This table holds the calculated transverse speed of sound, effective electron mass and lattice thermal conductivity at 300 K of 11 crystals of three elements. The calculations were done in VASP at the PBEsol level.

```json
[
  {"crystal": "RbSnAs", "structure": "P6_3mc", "transverse speed of sound (km/s)": 1.877, "electron mass (mₑ)": 0.15, "lattice thermal conductivity at 300 K (W/(m K))": 2},
  {"crystal": "Mg3ZnSe4", "structure": "P-43m", "transverse speed of sound (km/s)": 2.136, "electron mass (mₑ)": 0.16, "lattice thermal conductivity at 300 K (W/(m K))": 12},
  {"crystal": "ScAuSi", "structure": "half-Heusler", "transverse speed of sound (km/s)": 2.529, "electron mass (mₑ)": 0.63, "lattice thermal conductivity at 300 K (W/(m K))": 13},
  {"crystal": "RbLaO2", "structure": "R-3m", "transverse speed of sound (km/s)": 2.580, "electron mass (mₑ)": 0.68, "lattice thermal conductivity at 300 K (W/(m K))": 4},
  {"crystal": "TiPdSn", "structure": "half-Heusler", "transverse speed of sound (km/s)": 2.589, "electron mass (mₑ)": 0.86, "lattice thermal conductivity at 300 K (W/(m K))": 17},
  {"crystal": "Al4Sb3As", "structure": "Amm2", "transverse speed of sound (km/s)": 2.731, "electron mass (mₑ)": 0.11, "lattice thermal conductivity at 300 K (W/(m K))": 28},
  {"crystal": "Ga3AlAs4", "structure": "P-43m", "transverse speed of sound (km/s)": 2.930, "electron mass (mₑ)": 0.05, "lattice thermal conductivity at 300 K (W/(m K))": 29},
  {"crystal": "BPS4", "structure": "I-4", "transverse speed of sound (km/s)": 3.340, "electron mass (mₑ)": 2.06, "lattice thermal conductivity at 300 K (W/(m K))": 16},
  {"crystal": "InBN2", "structure": "I-42d", "transverse speed of sound (km/s)": 4.300, "electron mass (mₑ)": 0.33, "lattice thermal conductivity at 300 K (W/(m K))": 27},
  {"crystal": "Al3P2N", "structure": "Cmc2_1", "transverse speed of sound (km/s)": 4.613, "electron mass (mₑ)": 0.35, "lattice thermal conductivity at 300 K (W/(m K))": 46},
  {"crystal": "GaAlN2", "structure": "I-42d", "transverse speed of sound (km/s)": 4.868, "electron mass (mₑ)": 0.24, "lattice thermal conductivity at 300 K (W/(m K))": 90}
]
```

On the whole, a higher transverse speed of sound tends to come with a higher lattice thermal conductivity at 300 K. This does not hold for BPS4 and Al4Sb3As. The transverse speed of sound of BPS4 is higher (3.340 km/s against 2.731 km/s), but its lattice thermal conductivity at 300 K of 16 W/(m K) is lower than the 28 W/(m K) of Al4Sb3As.